This table covers 6 films with (100) faces that contain chlorine. For each crystal it gives the surface energy, electron affinity, ionisation energy and band gap. The values come from calculations with r2SCAN in GPAW.

```
crystal        crystal structure    film  surface energy (J/m²)  electron affinity (eV)  ionisation energy (eV)  band gap (eV)
YClO(100)                 P4/nmm   3.9 Å                  0.449                     1.9                    7.51           5.65
K5Br2Cl3(100)               C2/m  19.9 Å                  0.354                     2.1                    6.57           4.43
ZrBN2Cl(100)               I-4m2   5.9 Å                  0.753                     4.1                    6.21           2.13
BaClF(100)                P4/nmm   6.5 Å                  0.534                     0.7                    6.03           5.32
InCl(100)                   Cmcm   8.6 Å                  0.149                     3.3                    5.27           1.95
CsCrCl3(100)                C2/m   6.2 Å                  0.135                     2.6                    3.52           0.90
```

YClO(100) has the largest band gap, with 5.65 eV. CsCrCl3(100) has the smallest, with 0.90 eV. Crystals with a higher ionisation energy mostly have a larger band gap as well. Not every pair follows the trend. For K5Br2Cl3(100), the ionisation energy is 6.57 eV and the band gap is 4.43 eV. For BaClF(100), they are 6.03 eV and 5.32 eV. So K5Br2Cl3(100) has the higher ionisation energy but the smaller band gap.